### Computed mean nearest-neighbour distance and effective hole mass across crystals of space group Cmmm

This table gives the mean nearest-neighbour distance and effective hole mass of 13 crystals of space group Cmmm as calculated with PBEsol in the unnamed code.

```
crystal	mean nearest-neighbour distance (Å)	hole mass (mₑ)
BaSrO4	1.8509	2.5
RbKAl2Br8	2.6953	2.4
Nb2O5	1.9304	2.0
HfSiSn2O8	1.9160	1.8
TiSiO4	1.8247	1.8
HfGeO4	1.9383	1.7
ZrGeO4	1.9421	1.7
Sr3Zr2TiO9	2.1181	1.4
SnSiO4	1.8380	1.3
CaMgC4	1.6071	1.3
SrMgC4	1.6447	1.3
Y2Sc4AlGaN8	2.1540	0.4
Cs2Pb2I3Br3	3.1620	0.2
```

The effective hole mass and the mean nearest-neighbour distance show no clear relation in this table. In the effective hole mass column, the top value is found for BaSrO4 and the bottom value for Cs2Pb2I3Br3, 2.5 mₑ and 0.2 mₑ respectively.